# Calculated change in volume per atom, distance to the site's neighbours and density of states near the Fermi level of point defects in crystals that contain aluminium

The change in volume per atom, distance to the site's neighbours and density of states near the Fermi level given here for 8 point defects in crystals that contain aluminium are results of PBEsol calculations run in VASP.

| crystal | crystal structure | defect | change in volume (%) | mean distance to neighbours (Å) | DOS within 0.4 eV of the Fermi level (states/eV per atom) |
|---|---|---|---|---|---|
| ScAl2GaAs4 | I4/mmm | C-doped, cell of 32 atoms | −2.23 | 2.19 | 0.364 |
| Al | I4/mmm | 3.12% Ir | −1.86 | 2.76 | 0.396 |
| AlFe3 | Fm-3m | Si-doped, cell of 32 atoms | −0.80 | 2.39 | 0.960 |
| Al5Ni2 | P6_3/mmc | Fe-doped, cell of 28 atoms | −0.22 | 2.42 | 0.352 |
| Al2Pt | I4/mmm | Ag-doped, +1% biaxial strain in the (001) plane, cell of 24 atoms | 0.63 | 2.64 | 0.396 |
| Al2Cu | I4/mcm | Pt-doped, cell of 24 atoms | 1.44 | 2.57 | 0.357 |
| AlAuTe2 | R3m | Pb-doped, cell of 28 atoms | 1.62 | 3.10 | 0.156 |
| ZrAl3 | I4/mmm | 8.33% Hg | 2.44 | 2.93 | 0.302 |

- The largest distance to the site's neighbours in the table belongs to Pb-doped AlAuTe2, at 3.10 Å, and the smallest to C-doped ScAl2GaAs4, at 2.19 Å.
- In general, the change in volume per atom is larger where the distance to the site's neighbours is larger.
- Al with 3.12% Ir has a larger distance to the site's neighbours than Fe-doped Al5Ni2, 2.76 Å against 2.42 Å. Its change in volume per atom is nevertheless smaller, −1.86 % against −0.22 %.